The table below lists the maximum shift of a host atom and outward shift of the neighbours of 11 point defects in crystals that contain niobium, calculated with PET-OMat-S in UPET 0.3.1.

| crystal | crystal structure | defect | max. shift of a host atom (Å) | mean outward shift of neighbours (Å) |
|---|---|---|---|---|
| TiNb | Cmmm | Nb vacancy, cell of 31 atoms | 0.202 | -0.165 |
| Ti4NbN5 | R-3m | Ti-on-Nb antisite, cell of 40 atoms | 0.068 | -0.065 |
| NbVO4 | I4_1md | V-on-Nb antisite, cell of 36 atoms | 0.076 | -0.037 |
| TaNbVN3 | Amm2 | V-on-Nb antisite, cell of 30 atoms | 0.042 | -0.037 |
| Nb5Se4 | I4/m | Nb-on-Se antisite, cell of 27 atoms | 0.171 | -0.017 |
| Li2TaNbO6 | R3 | Nb-on-Li antisite (site 2 of 2), cell of 40 atoms | 0.224 | -0.014 |
| HfNbCN | P-6m2 | N vacancy, cell of 31 atoms | 0.086 | -0.002 |
| NbWSi4 | Cmmm | Nb-on-W antisite, cell of 36 atoms | 0.034 | 0.028 |
| Ta2NbC3 | P-3m1 | C vacancy (next to 6 Ta), cell of 23 atoms | 0.050 | 0.049 |
| NbAlO4 | Pnc2 | Nb-on-Al antisite, cell of 48 atoms | 0.148 | 0.077 |
| TiTa2Nb2C5 | Cm | C vacancy (site 1 of 5), cell of 29 atoms | 0.132 | 0.099 |

The outward shift of the neighbours ranges from -0.165 Å for the Nb vacancy in TiNb to 0.099 Å for the C vacancy in TiTa2Nb2C5. The maximum shift of a host atom and the outward shift of the neighbours vary largely independently of each other in these data.